# Computed effective electron mass and minimum direct gap for crystals that contain titanium

This table lists the effective electron mass and minimum direct gap of 9 crystals that contain titanium, calculated with PBE in CP2K. For the structures, we relied on a prior relaxation with PBEsol. The mean atomic mass is taken from the formula rather than from the calculations.

| crystal | structure | electron mass (mₑ) | minimum direct gap (eV) | mean atomic mass (u) |
|---|---|---|---|---|
| BaTiSnPbO6 | I-4 | 0.474 | 2.9 | 60.71 |
| TiCdH2O4 | Pm | 1.698 | 2.6 | 28.29 |
| ZrTiGe2O6 | I4mm | 0.431 | 2.6 | 38.03 |
| SrTiO3 | cubic perovskite | 0.556 | 2.2 | 36.70 |
| Ti2N2O | Cmc2_1 | 0.921 | 2.2 | 27.95 |
| Sr2TiPbO6 | Fm-3m | 0.372 | 2.0 | 52.63 |
| Ba2SrTi3O9 | Cmmm | 0.550 | 1.9 | 43.32 |
| SrTiO3 | P6_3/mmc | 0.626 | 1.8 | 36.70 |
| BaMgHfTiO6 | F-43m | 0.352 | 1.6 | 48.40 |

At 1.698 mₑ, the effective electron mass of TiCdH2O4 is the largest effective electron mass here. The smallest effective electron mass is that of BaMgHfTiO6, at 0.352 mₑ. There is a general tendency here: the mean atomic mass is mostly lower where the effective electron mass is larger. BaTiSnPbO6 and BaMgHfTiO6 go against the trend. With 0.474 mₑ against 0.352 mₑ, BaTiSnPbO6 has the larger effective electron mass, yet its mean atomic mass of 60.71 u is higher than the 48.40 u of BaMgHfTiO6.